Results for crystals of space group P4/mmm that contain sulfur: density, formation energy and lattice parameter a

The table lists the density, formation energy and lattice parameter a of 12 crystals of space group P4/mmm that contain sulfur, calculated with PBE in SIESTA. Unlike the other columns, the mean atomic mass was obtained from the formula alone.

<table>
<tr><th>crystal</th><th>mean atomic mass (u)</th><th>density (g/cm³)</th><th>formation energy (eV/atom)</th><th>a (Å)</th></tr>
<tr><td>ZnHgS2</td><td>82.5</td><td>6.97</td><td>−0.29</td><td>3.8239</td></tr>
<tr><td>Cd2SO</td><td>68.2</td><td>6.55</td><td>−0.68</td><td>3.6829</td></tr>
<tr><td>BeHgS2</td><td>68.4</td><td>6.28</td><td>−0.01</td><td>3.7325</td></tr>
<tr><td>NaTaSO2</td><td>53.6</td><td>5.71</td><td>−2.10</td><td>3.9487</td></tr>
<tr><td>BaSnSO2</td><td>64.0</td><td>5.67</td><td>−1.70</td><td>4.3042</td></tr>
<tr><td>BaCaW2S6</td><td>73.7</td><td>5.63</td><td>−1.01</td><td>4.7891</td></tr>
<tr><td>LaTiSO2</td><td>50.2</td><td>5.41</td><td>−2.61</td><td>4.0094</td></tr>
<tr><td>SrCaW2S6</td><td>68.8</td><td>5.31</td><td>−0.94</td><td>4.7658</td></tr>
<tr><td>NaCu4S3</td><td>46.7</td><td>4.67</td><td>−0.40</td><td>3.8363</td></tr>
<tr><td>NaNbSO2</td><td>36.0</td><td>3.80</td><td>−1.99</td><td>3.9537</td></tr>
<tr><td>NaVSO2</td><td>27.6</td><td>3.38</td><td>−1.67</td><td>3.7398</td></tr>
<tr><td>Ca2SO</td><td>32.1</td><td>2.77</td><td>−2.41</td><td>3.7849</td></tr>
</table>

- The highest density was found for ZnHgS2, at 6.97 g/cm³. The lowest density belonged to Ca2SO, at 2.77 g/cm³.
- Crystals with a higher mean atomic mass mostly had a higher density as well.
- Against this tendency, the density of SrCaW2S6 (5.31 g/cm³) was lower than that of NaTaSO2 (5.71 g/cm³), even though its mean atomic mass was higher (68.8 u against 53.6 u).
- The volume per atom explained why SrCaW2S6 was less dense than NaTaSO2 in spite of its heavier atoms. It was 21.524 Å³ for SrCaW2S6 and only 15.577 Å³ for NaTaSO2.
- Averaged over the 4 crystals that contain sodium, the density was 4.39 g/cm³. For the remaining crystals the mean was 5.57 g/cm³.
- For NaVSO2 3.38 g/cm³, NaNbSO2 3.80 g/cm³, NaTaSO2 5.71 g/cm³, in which one element moved down its group, the density went up at every step.